## Calculated electron affinity, ionisation energy and band gap of films with (001) faces that contain silicon

For 10 films with (001) faces that contain silicon, the electron affinity, ionisation energy and band gap were calculated with r2SCAN, using VASP, and are listed below. The geometries had been relaxed with PBEsol before the present calculations.

| crystal | crystal structure | film | electron affinity (eV) | ionisation energy (eV) | band gap (eV) |
|---|---|---|---|---|---|
| SiGe(001) | C2/m | 13.4 Å, H-capped | 3.7 | 4.9 | 1.2 |
| SiGe2H(001) | – | 10 Å, H-capped, H at the surface | 3.5 | 4.7 | 1.2 |
| SiGeN2O(001) | P2_1 | 9.6 Å | 3.6 | 6.7 | 3.2 |
| Si3Ge2(001) | C2/m | 10.6 Å, H-capped | 3.6 | 5.0 | 1.5 |
| Si3Ge(001) | P2/m | 13.4 Å, H-capped | 3.7 | 4.6 | 0.9 |
| SiGe2F(001) | – | 10 Å, H-capped, F at the surface | 6.3 | 7.2 | 0.9 |
| SiGe7(001) | C2/m | 8.0 Å, H-capped | 3.2 | 4.6 | 1.4 |
| SiGe2Br(001) | – | 10 Å, H-capped, Br at the surface | 4.6 | 5.6 | 1.0 |
| SiO2(001) | rutile | 5.4 Å | 3.3 | 8.3 | 5.1 |
| Si(001) | diamond | 8.2 Å, H-capped | 3.6 | 5.3 | 1.7 |

Crystals with a larger band gap tend to have a smaller electron affinity. The tendency does not hold for SiGeN2O(001) compared with SiGe7(001). Although the band gap of SiGeN2O(001) is larger, at 3.2 eV against 1.4 eV, its electron affinity of 3.6 eV is larger than the 3.2 eV of SiGe7(001).

The comparison of Si3Ge2(001) with SiGe2H(001) gives a further exception. Although the band gap of Si3Ge2(001) is larger (1.5 eV against 1.2 eV), its electron affinity is larger than that of SiGe2H(001) (3.6 eV against 3.5 eV). Of all entries, SiGe2F(001) has the largest electron affinity (6.3 eV) and SiGe7(001) the smallest electron affinity (3.2 eV).